Below are 17 crystals of three elements. Their mean nearest-neighbour distance, band gap, maximum zone-centre phonon frequency without LO shift and minimum optical phonon frequency were computed at the PBE level with the unnamed code.

| crystal | structure | mean nearest-neighbour distance (Å) | band gap (eV) | max. phonon at Γ, no LO shift (cm⁻¹) | min. optical phonon at Γ (cm⁻¹) |
|---|---|---|---|---|---|
| AgAsO3 | C2/c | 1.809 | 0.80 | 850.6 | 34.9 |
| AlGaO3 | R-3c | 1.859 | 2.87 | 690.9 | -162.7 |
| ScAlO3 | cubic perovskite | 1.973 | 1.44 | 836.6 | -263.7 |
| HfNbO4 | Pmmn | 2.050 | 0.00 | 660.6 | -314.8 |
| WMoC | I-4m2 | 2.083 | 0.00 | 742.5 | 126.7 |
| Mg3ZnO4 | Cmmm | 2.124 | 3.18 | 542.0 | 142.8 |
| Sc2GaN3 | Immm | 2.190 | 0.89 | 578.0 | 69.6 |
| Zr2CrB2 | P4/mbm | 2.243 | 0.00 | 660.4 | 116.2 |
| AlW3C2 | P6_3/mmc | 2.244 | 0.00 | 640.2 | 29.1 |
| TiNiGe2 | Pmn2_1 | 2.473 | 0.00 | 301.7 | 47.9 |
| Fe3CoNi8 | P2/m | 2.490 | 0.00 | 274.6 | 113.7 |
| PrNi2Si2 | I4/mmm | 2.490 | 0.00 | 358.7 | 106.4 |
| MgCdS2 | P3m1 | 2.495 | 1.92 | 314.4 | 64.0 |
| Ni2WSb | Heusler | 2.663 | 0.00 | 156.5 | 108.4 |
| HgCdTe2 | Pmn2_1 | 2.871 | 0.00 | 137.8 | 20.8 |
| CaInAs | P-62m | 3.050 | 0.00 | 153.6 | -64.3 |
| NaSrIn2 | Heusler | 3.413 | 0.00 | 140.5 | 55.0 |

Compare any two crystals in the table. In most cases, the one with the larger mean nearest-neighbour distance has the lower maximum zone-centre phonon frequency without LO shift. Zr2CrB2 and Mg3ZnO4 run against this tendency. Although Zr2CrB2 has the larger mean nearest-neighbour distance (2.243 Å, compared with 2.124 Å for Mg3ZnO4), its maximum zone-centre phonon frequency without LO shift of 660.4 cm⁻¹ is higher than the 542.0 cm⁻¹ of Mg3ZnO4. Of the crystals in the table, 5 contain oxygen. Their average maximum zone-centre phonon frequency without LO shift is 716.1 cm⁻¹. For the remaining crystals the average is 371.6 cm⁻¹. The highest maximum zone-centre phonon frequency without LO shift in the table belongs to AgAsO3, at 850.6 cm⁻¹. The lowest belongs to HgCdTe2, at 137.8 cm⁻¹. Look at the signs of the phonon frequencies in the table. A negative value marks an imaginary frequency. Such a frequency tells us that this form of the structure is not stable.